Listed below are the volume per atom and formation energy of 16 crystals of space group Pmm2 that contain nitrogen, each computed at the PBEsol level with GPAW 26.7.0.

| crystal | volume per atom (Å³) | formation energy (eV/atom) |
|---|---|---|
| HfTi3V2N6 | 9.49 | −1.61 |
| ZrTi3V2N6 | 9.51 | −1.61 |
| Ti2TaNbN4 | 9.89 | −1.57 |
| WMoN2 | 9.98 | −0.42 |
| TiNbN2 | 10.08 | −1.45 |
| TiNb3N4 | 10.12 | −1.47 |
| Ta5MoN6 | 10.53 | −1.19 |
| TaNb5N6 | 10.61 | −1.36 |
| TaNbN2 | 10.63 | −1.35 |
| Ta5NbN6 | 10.64 | −1.34 |
| AlBPN | 11.11 | −0.41 |
| AlBAsN | 12.15 | −0.27 |
| WMoSiN | 12.61 | −0.23 |
| AlBSbN | 14.35 | −0.06 |
| InBSbN | 17.68 | −0.01 |
| Al4As3N | 19.02 | −0.49 |

Crystals with a higher formation energy generally had a larger volume per atom, although the trend was not strict. The trend was broken by WMoN2 and TaNb5N6: although the formation energy was higher for WMoN2 (−0.42 eV/atom) than for TaNb5N6 (−1.36 eV/atom), the volume per atom of WMoN2 was smaller, at 9.98 Å³ against 10.61 Å³. Averaged over the 4 crystals that contain aluminium, the volume per atom was 14.16 Å³, whereas the average over the rest was 10.98 Å³.